Computed minimum direct gap, ionisation energy and electron affinity of selected sheets that contain selenium

For 14 sheets that contain selenium, the minimum direct gap, ionisation energy and electron affinity were calculated with HSE06 using VASP, and the results are collected in the table below. The geometries come from an earlier relaxation with r2SCAN+D3(BJ).

| crystal | form | minimum direct gap (eV) | ionisation energy (eV) | electron affinity (eV) |
|---|---|---|---|---|
| GaSe | parallel, Se over Ga | 2.50 | 5.93 | 3.46 |
| WMoTeSe3 | 2 layers | 1.69 | 4.96 | 3.52 |
| WMoSe3S | 2 layers | 2.01 | 5.30 | 3.55 |
| MoTeSe | 3 layers | 1.59 | 5.24 | 3.76 |
| In2SeS | single layer | 2.66 | 6.64 | 4.05 |
| Sb6Te7Se2 | single layer | 1.16 | 5.36 | 4.31 |
| BiSbTe2Se | 2 layers | 0.86 | 5.27 | 4.44 |
| Sb2TeSe2 | parallel, Se over Se | 1.12 | 5.64 | 4.58 |
| Sb2Se3 | single layer | 1.23 | 5.76 | 4.75 |
| ZrHf2Se4S2 | 2 layers | 2.13 | 6.25 | 4.85 |
| Sn2Se3S | 2 layers | 1.67 | 6.56 | 5.03 |
| Hf2TiSe3S3 | 2 layers | 1.03 | 6.12 | 5.14 |
| ZrSn3Se8 | 2 layers | 0.99 | 6.61 | 5.66 |
| TiSn3SeS7 | 2 layers | 1.32 | 7.05 | 5.74 |

The ionisation energy ranges from 4.96 eV for WMoTeSe3 to 7.05 eV for TiSn3SeS7. The electron affinity and the ionisation energy broadly move together. A crystal with a larger electron affinity will usually have a higher ionisation energy, though not always. The trend does not hold everywhere. Compare BiSbTe2Se and GaSe, with an electron affinity of 4.44 eV and 3.46 eV respectively. Although BiSbTe2Se has the larger electron affinity, its ionisation energy of 5.27 eV is lower than the 5.93 eV found for GaSe. Sb2Se3 and In2SeS also go against the trend. The electron affinity of Sb2Se3 is larger than that of In2SeS (4.75 eV and 4.05 eV respectively), but the ionisation energy of Sb2Se3, at 5.76 eV, is lower than the 6.64 eV found for In2SeS.